A table of lattice parameter b, lattice parameter c and effective hole mass for crystals of space group P1 that contain tellurium

The lattice parameter b, lattice parameter c and effective hole mass shown below were not measured but calculated, with HSE06 in the unnamed plane-wave code, for 6 crystals of space group P1 that contain tellurium.

| crystal | b (Å) | c (Å) | hole mass (mₑ) |
|---|---|---|---|
| ZnCu2GeTeSe3 | 5.76 | 6.946 | 0.265 |
| ZnCu2GeTe2Se2 | 5.85 | 7.065 | 0.219 |
| Zn3Be3Te4Se2 | 7.02 | 7.049 | 0.316 |
| In4Cu4TeSe3S4 | 7.04 | 8.126 | 0.293 |
| InCuTeS | 7.23 | 8.349 | 0.278 |
| Zn2HgTe3 | 7.69 | 10.803 | 0.321 |

Reading down the column, we find that the lattice parameter c is largest for Zn2HgTe3, at 10.803 Å, and smallest for ZnCu2GeTeSe3, at 6.946 Å. There is a clear trend between the lattice parameter b and the lattice parameter c. On the whole, the crystals with a larger lattice parameter b also show a larger lattice parameter c. The comparison of Zn3Be3Te4Se2 with ZnCu2GeTe2Se2 goes against the trend. Although Zn3Be3Te4Se2 has the larger lattice parameter b of the two, 7.02 Å rather than 5.85 Å, its lattice parameter c is smaller: 7.049 Å against 7.065 Å.

Calculations like these cannot tell us whether every one of these crystals can actually be made, and some of them exist only on paper.